Calculated density of states near the Fermi level and work function of films that contain silicon

For 16 films that contain silicon we calculated the density of states near the Fermi level and work function with PW91, running SIESTA, and the results are summarised below. Relaxation of the structures had been done with PBE ahead of these runs.

| crystal | crystal structure | film | DOS within 0.2 eV of the Fermi level (states/eV per atom) | work function (eV) |
|---|---|---|---|---|
| WSiGe(010) | Cmcm | 8.1 Å | 0.586 | 4.33 |
| CoNiSi4(101) | P4/mmm | 9.3 Å | 0.232 | 4.96 |
| LaNiSi(110) | I4_1md | 5.9 Å | 0.835 | 2.91 |
| TiNiSi(010) | Pnma | 3.7 Å | 0.863 | 4.19 |
| Ni2SiGe(100) | P2_1 | 9.3 Å | 0.418 | 4.48 |
| TiSi(010) | Pnma | 7.3 Å | 0.694 | 3.73 |
| PdPtSi(100) | I-4m2 | 6.1 Å | 0.235 | 4.87 |
| TiMoSi4(110) | F222 | 6.1 Å | 0.607 | 4.10 |
| Ti2CoNiSi2(100) | Pmn2_1 | 7.3 Å | 1.061 | 4.19 |
| PdSi(100) | Pnma | 8.4 Å | 0.347 | 4.76 |
| RuSi(110) | CsCl type | 6.2 Å | 0.525 | 4.74 |
| Si2GeC(11-20) | R3m | 5.3 Å | 0.492 | 4.90 |
| SiGe4C3(11-20) | P3m1 | 6.7 Å | 0.234 | 4.54 |
| W3Si4Ge2(010) | C2/m | 4.6 Å | 0.753 | 4.52 |
| ZrHfSi2(010) | P2_1/m | 3.8 Å | 0.630 | 3.73 |
| NiRuSi4(101) | P4/mmm | 9.6 Å | 0.542 | 4.94 |

Of these crystals, CoNiSi4(101) has the largest work function, at 4.96 eV, whilst LaNiSi(110) has the smallest work function, at 2.91 eV. On the whole, the density of states near the Fermi level is lower where the work function is larger. Not every pair fits. NiRuSi4(101) has a work function of 4.94 eV and SiGe4C3(11-20) one of 4.54 eV, yet the density of states near the Fermi level of NiRuSi4(101) (0.542 states/eV per atom) is higher than that of SiGe4C3(11-20) (0.234 states/eV per atom). Although their work functions are close, at 4.48 eV for Ni2SiGe(100) and 4.52 eV for W3Si4Ge2(010), the densities of states near the Fermi level differ clearly: 0.418 states/eV per atom against 0.753 states/eV per atom.